### Elastic constant C11, minimum optical phonon frequency and density of crystals of space group P-4m2 from calculation

The elastic constant C11, minimum optical phonon frequency and density in this table belong to 7 crystals of space group P-4m2 and result from calculations with PET-OMAD-S in UPET.

```
crystal,C11 (GPa),min. optical phonon at Γ (cm⁻¹),density (g/cm³)
NaAgHgTe2,57.14,31.7,6.6
ZnHg3Te4,65.33,13.5,7.4
KGaCuAs2,66.00,56.8,4.3
In6BiSb5,77.59,28.8,5.9
Ga6BiSb5,83.62,32.6,5.9
In3CuSb2Se2,84.24,31.3,5.8
Al6BiSb5,92.09,40.3,4.6
```

The minimum optical phonon frequency is highest for KGaCuAs2, at 56.8 cm⁻¹, and lowest for ZnHg3Te4, at 13.5 cm⁻¹. In general, a higher density goes with a lower minimum optical phonon frequency in this table. NaAgHgTe2 and In6BiSb5 go against the tendency. The density of NaAgHgTe2 is higher (6.6 g/cm³, compared with 5.9 g/cm³), and still its minimum optical phonon frequency is higher: 31.7 cm⁻¹ compared with 28.8 cm⁻¹.